Calculations with PET-OMat-S in UPET yield the density and volume per atom for 9 crystals of three elements. These values make up the table. The formula alone fixes the mean atomic mass listed in the table.

```json
[
  {"crystal": "Zn5Hg3S8", "structure": "P3m1", "density (g/cm³)": 5.45, "mean atomic mass (u)": 74.1, "volume per atom (Å³)": 22.572},
  {"crystal": "NaLiCl2", "structure": "R-3m", "density (g/cm³)": 2.09, "mean atomic mass (u)": 25.2, "volume per atom (Å³)": 19.986},
  {"crystal": "HfTiO4", "structure": "P6_3", "density (g/cm³)": 2.92, "mean atomic mass (u)": 48.4, "volume per atom (Å³)": 27.482},
  {"crystal": "Ga3BAs4", "structure": "P-43m", "density (g/cm³)": 5.14, "mean atomic mass (u)": 65.0, "volume per atom (Å³)": 20.994},
  {"crystal": "NbGe2B", "structure": "R3m", "density (g/cm³)": 6.64, "mean atomic mass (u)": 62.2, "volume per atom (Å³)": 15.570},
  {"crystal": "Mn2Fe2Co", "structure": "C2/m", "density (g/cm³)": 8.29, "mean atomic mass (u)": 56.1, "volume per atom (Å³)": 11.243},
  {"crystal": "MgTa2O6", "structure": "Cmmm", "density (g/cm³)": 7.54, "mean atomic mass (u)": 53.6, "volume per atom (Å³)": 11.806},
  {"crystal": "Si2GeSb4", "structure": "P2_1/m", "density (g/cm³)": 4.40, "mean atomic mass (u)": 88.0, "volume per atom (Å³)": 33.186},
  {"crystal": "AlIn3Sb4", "structure": "P-43m", "density (g/cm³)": 5.11, "mean atomic mass (u)": 107.3, "volume per atom (Å³)": 34.844}
]
```

At 34.844 Å³, the volume per atom of AlIn3Sb4 is the largest in the table. At the other end stands Mn2Fe2Co, with 11.243 Å³. On the whole, the crystals with the larger volume per atom are those with the lower density.

The tendency does not hold for AlIn3Sb4 and NaLiCl2. Although the volume per atom is larger for AlIn3Sb4, at 34.844 Å³ compared with 19.986 Å³, its density of 5.11 g/cm³ is higher than the 2.09 g/cm³ of NaLiCl2. The higher density of AlIn3Sb4 compared with NaLiCl2 comes from its heavier atoms. Their mean mass is 107.3 u, against 25.2 u for NaLiCl2. This outweighs the larger volume per atom of AlIn3Sb4.